Listed below are the outward shift of the neighbours and defect formation energy of 9 point defects in crystals that contain cadmium. The values were calculated with VASP at the rev-vdW-DF2 level.

| crystal | crystal structure | defect | mean outward shift of neighbours (Å) | defect formation energy (eV) |
|---|---|---|---|---|
| CdSnTeSe | R3m | Te vacancy, cell of 27 atoms | 0.691 | 1.3 |
| CdSn5O6 | P4mm | Sn vacancy (site 3 of 5), cell of 23 atoms | -0.059 | 2.1 |
| CdPbSe2 | P3m1 | Se vacancy (site 2 of 4), cell of 31 atoms | -0.536 | 2.3 |
| CdPbSeS | R3m | S vacancy, cell of 27 atoms | -0.009 | 2.6 |
| ZnCdH4O4 | P2/m | O vacancy (3-fold site), cell of 29 atoms | -0.893 | 3.2 |
| Zn3CdCl8 | R-3m | Cl vacancy (next to 1 Cd and 2 Zn), cell of 23 atoms | -0.126 | 3.2 |
| Mg2CdSnO4 | Pm | O vacancy (next to 1 Cd, 1 Mg and 2 Sn), cell of 31 atoms | -0.089 | 3.3 |
| CdPbBr4 | P2/m | Cd vacancy, cell of 23 atoms | 0.144 | 3.8 |
| CdH2O2 | P-3m1 | Cd vacancy, cell of 29 atoms | 0.228 | 5.5 |

The largest outward shift of the neighbours is found for the Te vacancy in CdSnTeSe (0.691 Å), the smallest for the O vacancy in ZnCdH4O4 (-0.893 Å). Within this table, the defect formation energy shows no systematic dependence on the outward shift of the neighbours.

The defect energies are calculated for neutral defects, with atoms exchanged with the pure elements.